**Data brief: lattice parameter a and density of crystals of space group I4/m that contain nitrogen**

Calculated values of lattice parameter a and density are given for 14 crystals of space group I4/m that contain nitrogen. The calculations used r2SCAN in VASP. The mean atomic mass is not a calculated result but follows from the formula.

| crystal | a (Å) | density (g/cm³) | mean atomic mass (u) |
|---|---|---|---|
| YIn4N5 | 7.404 | 7.8 | 62 |
| Zr4HfN5 | 7.230 | 8.5 | 61 |
| Nb4N5 | 6.883 | 7.2 | 49 |
| Ti5CN4 | 6.739 | 5.3 | 31 |
| Zr4CrN5 | 7.145 | 7.0 | 49 |
| Hf4CrN5 | 7.050 | 12.4 | 84 |
| Sc4AlN5 | 6.988 | 4.2 | 28 |
| Sc4GaN5 | 7.046 | 4.8 | 32 |
| HfV4N5 | 6.740 | 8.0 | 45 |
| Ti4CrN5 | 6.680 | 5.5 | 31 |
| Li6Br3N | 6.301 | 2.8 | 30 |
| Sc4InN5 | 7.187 | 5.2 | 36 |
| Li6I3N | 6.714 | 3.4 | 44 |
| Ti4NbN5 | 6.761 | 6.0 | 35 |

As a tendency, a higher density goes with a higher mean atomic mass. Compare Ti4CrN5 with Li6I3N: the density is 5.5 g/cm³ against 3.4 g/cm³, so higher for Ti4CrN5, while the mean atomic mass of Ti4CrN5 is lower, 31 u against 44 u. Although the atoms of Li6I3N are heavier, each occupies 21.58 Å³, against 9.43 Å³ in Ti4CrN5. Since density is mean atomic mass divided by volume per atom, that makes Li6I3N the less dense. Averaged over the 3 crystals that contain hafnium, the density is 9.6 g/cm³. The remaining crystals average 5.4 g/cm³. Hf4CrN5 has the highest density (12.4 g/cm³), while Li6Br3N has the lowest density (2.8 g/cm³).